**Crystals that contain holmium and their net spin moment per atom outside the frozen 4f shells and volume per atom**

The table below covers 7 crystals that contain holmium. The net spin moment per atom outside the frozen 4f shells and volume per atom in it were calculated with PBE, using VASP 6.6.1. Keep in mind that the mean atomic mass comes from the formula, not from the calculations.

| crystal | structure | net moment per atom, without frozen 4f (μB) | volume per atom (Å³) | mean atomic mass (u) |
|---|---|---|---|---|
| HoMn2Co3As3 | Cmcm | 0.60 | 14.87 | 75.15 |
| Ho2Co6As5 | I4/mmm | 0.18 | 15.11 | 81.39 |
| HoY2Al6Co9 | P6/mmm | 0.16 | 14.80 | 57.50 |
| Ho9Cr4Pd | P6_3/mmc | 0.11 | 24.19 | 128.48 |
| Ho2Fe5SiC2 | P4/mbm | 0.00 | 11.48 | 66.12 |
| HoCr2SiC | Cmcm | 0.00 | 13.91 | 61.80 |
| Ho2Ni12As7 | P-6 | 0.00 | 13.77 | 74.22 |

There's a tendency here. Where the volume per atom is larger, the net spin moment per atom outside the frozen 4f shells is usually larger as well. If you compare Ho9Cr4Pd with HoMn2Co3As3, it goes against the trend. Ho9Cr4Pd has the larger volume per atom (24.19 Å³ against 14.87 Å³), and still its net spin moment per atom outside the frozen 4f shells (0.11 μB) is smaller than that of HoMn2Co3As3 (0.60 μB). Compare HoMn2Co3As3 and HoY2Al6Co9. Their volume per atom is nearly the same, 14.87 Å³ and 14.80 Å³, but their net spin moment per atom outside the frozen 4f shells differs clearly, 0.60 μB against 0.16 μB.